We calculated the defect formation energy, density of states near the Fermi level and maximum shift of a host atom of 9 point defects in crystals that contain titanium with PBEsol in VASP 6.6.1, and the results are listed below.

```
crystal,crystal structure,defect,defect formation energy (eV),DOS within 0.4 eV of the Fermi level (states/eV per atom),max. shift of a host atom (Å)
ZrTi3P2Te4,–,"Ti vacancy (site 3 of 3), sheet, cell of 19 atoms",3.8,0.54,0.64
TiTaSi2,R-3m,"Ta vacancy, cell of 27 atoms",1.8,0.63,0.53
TiOsP,P-62m,"He interstitial, cell of 28 atoms",3.2,0.55,0.32
Hf2TiC3,P-3m1,"O interstitial, cell of 25 atoms",1.1,0.17,0.24
HfTiCN,P4/mmm,"H interstitial, cell of 33 atoms",1.3,0.30,0.18
ZrTiSi2,Pmc2_1,"Ti vacancy, cell of 31 atoms",3.6,0.44,0.07
Ti2GaC,P6_3/mmc,"Ti-on-Ga antisite, cell of 32 atoms",1.6,0.50,0.06
HfTiN2,P-6m2,"H interstitial, cell of 37 atoms",0.7,0.26,0.05
Ti2AlC,P6_3/mmc,"Ti-on-Al antisite, cell of 32 atoms",1.3,0.53,0.03
```

Of all the crystals in the table, the Ti vacancy in ZrTi3P2Te4 has the highest defect formation energy at 3.8 eV, while the H interstitial in HfTiN2 has the lowest defect formation energy at 0.7 eV. As a rule of thumb, the defect formation energy tends to be higher where the density of states near the Fermi level is higher. There are exceptions. Not all crystals follow this pattern. The density of states near the Fermi level is higher for the Ta vacancy in TiTaSi2 (0.63 states/eV per atom) than for the Ti vacancy in ZrTi3P2Te4 (0.54 states/eV per atom), whereas the defect formation energy of the Ta vacancy in TiTaSi2 (1.8 eV) is lower than that of the Ti vacancy in ZrTi3P2Te4 (3.8 eV). The Ti-on-Al antisite in Ti2AlC is a further exception. Its density of states near the Fermi level is higher than that of the Ti vacancy in ZrTiSi2 (0.53 states/eV per atom against 0.44 states/eV per atom), yet its defect formation energy is lower than that of the Ti vacancy in ZrTiSi2 (1.3 eV against 3.6 eV). The Ti vacancy in ZrTi3P2Te4 and the Ti-on-Al antisite in Ti2AlC have nearly the same density of states near the Fermi level (0.54 states/eV per atom and 0.53 states/eV per atom), but their defect formation energy differs clearly (3.8 eV against 1.3 eV). If we split the table, the 3 crystals that contain hafnium come to a mean defect formation energy of 1.0 eV, against 2.5 eV for all others.

Each defect is neutral, and its energy assumes that atoms are exchanged with the pure elements.